# Tin-doped crystals compared by change in volume per atom, substitution energy and distance to the site's neighbours

Each row of the table is one of 9 tin-doped crystals, and the columns give the change in volume per atom, substitution energy and distance to the site's neighbours. These values were obtained by calculation with PBEsol in VASP 6.6.1.

```
crystal    crystal structure                      defect  change in volume (%)  substitution energy (eV)  mean distance to neighbours (Å)
InAgSe2                 R-3m  Sn-doped, cell of 28 atoms                  0.36                    −0.017                             2.83
PtBi2                   P31m  Sn-doped, cell of 27 atoms                 −0.44                    −0.161                             2.73
Ga2InBAs4                 Pm  Sn-doped, cell of 32 atoms                  1.88                     0.847                             2.68
Ti3AlCo4               Im-3m  Sn-doped, cell of 32 atoms                  1.66                     1.143                             2.59
Hf2TaNbN4              P-6m2  Sn-doped, cell of 32 atoms                  1.53                     5.413                             2.38
Sc2Si2O7               Fd-3m  Sn-doped, cell of 44 atoms                  1.31                     6.989                             2.10
PbO2                P4_2/mnm  Sn-doped, cell of 24 atoms                 −1.85                    −2.419                             2.09
MgMn2O4                 Fddd  Sn-doped, cell of 28 atoms                  2.83                     1.159                             2.07
C                       Ia-3  Sn-doped, cell of 32 atoms                  9.42                    10.146                             1.96
```

- Start by finding the ends of the range. Sn-doped C has the highest substitution energy in the table, 10.146 eV, and Sn-doped PbO2 has the lowest substitution energy, −2.419 eV.
- In this table, change in volume per atom and substitution energy tend to move in the same direction, with a larger change in volume per atom in most cases pairing with a higher substitution energy.
- Sn-doped Ga2InBAs4 and Sn-doped Sc2Si2O7 run against this tendency. Sn-doped Ga2InBAs4 has the larger change in volume per atom of the two (1.88 % and 1.31 %), while its substitution energy is lower (0.847 eV and 6.989 eV).